Crystals that contain titanium: calculated maximum atomic spin moment, degree of spin polarisation near the Fermi level and density of states near the Fermi level

Listed below are 6 crystals that contain titanium together with their maximum atomic spin moment, degree of spin polarisation near the Fermi level and density of states near the Fermi level, as calculated with r2SCAN using the unnamed code. Before these calculations, all structures were relaxed with PBE. Unlike the other columns, the mean atomic mass is obtained from the formula rather than from the calculations.

| crystal | max. spin moment of an atom (μB) | degree of spin polarisation (%) | mean atomic mass (u) | DOS within 0.2 eV of the Fermi level (states/eV per atom) |
|---|---|---|---|---|
| TiCo4Ge (P-6m2) | 1.475 | 45 | 59 | 1.202 |
| TiSnPb3C3 (P3m1) | 1.695 | 55 | 103 | 0.390 |
| Ti2NbPbO6 (P4/mmm) | 1.692 | 69 | 49 | 0.315 |
| TiNbO4 (I-4m2) | 0.400 | 79 | 34 | 0.418 |
| TiTaO4 (I-4m2) | 0.540 | 84 | 49 | 0.406 |
| Sr2TiRuO6 (P4/mmm) | 1.114 | 90 | 42 | 0.127 |

Crystals with a higher mean atomic mass tend to have a lower degree of spin polarisation near the Fermi level. The trend does not hold for TiSnPb3C3 and TiCo4Ge. Although the mean atomic mass of TiSnPb3C3 is higher, at 103 u compared with 59 u, its degree of spin polarisation near the Fermi level is higher: 55 % against 45 %.